Crystals that contain phosphorus: mean nearest-neighbour distance and density

The following table holds calculated values. It gives the mean nearest-neighbour distance and density for 11 crystals that contain phosphorus. The calculations used r2SCAN in the unnamed code. Mean atomic mass comes directly from the formula. The calculations do not produce it.

```
crystal      structure  mean nearest-neighbour distance (Å)  density (g/cm³)  mean atomic mass (u)
Ba4P2O            Cmce                                 2.88              4.7                  89.6
SrPdP         P6_3/mmc                                 2.68              5.7                  75.0
TaP             I4_1md                                 2.53             11.2                 106.0
GaIn3P4             Cm                                 2.46              4.6                  67.3
Ga2InP3           C222                                 2.40              4.4                  57.9
AlGaAsP3          P3m1                                 2.35              3.5                  44.1
WP2               Pa-3                                 2.34              7.9                  81.9
GaP               R-3m                                 2.29              4.1                  50.3
Al5GaAs3P2N         Cm                                 2.23              3.5                  42.1
Zr2AsP3S12          Pm                                 2.11              2.7                  40.8
Ga3BP3N             Cm                                 1.99              4.3                  40.9
```

In most cases, the crystal with the higher mean atomic mass also has the higher density. AlGaAsP3 and Ga3BP3N go against this tendency. The mean atomic mass of AlGaAsP3 is higher, at 44.1 u against 40.9 u. Yet its density is lower, at 3.5 g/cm³ against 4.3 g/cm³. The atoms of AlGaAsP3 are heavier than those of Ga3BP3N. Even so, AlGaAsP3 has the lower density. Its atoms take up more room: 20.98 Å³ per atom compared with 15.81 Å³. Density is mean atomic mass divided by volume per atom. The larger volume therefore accounts for the result.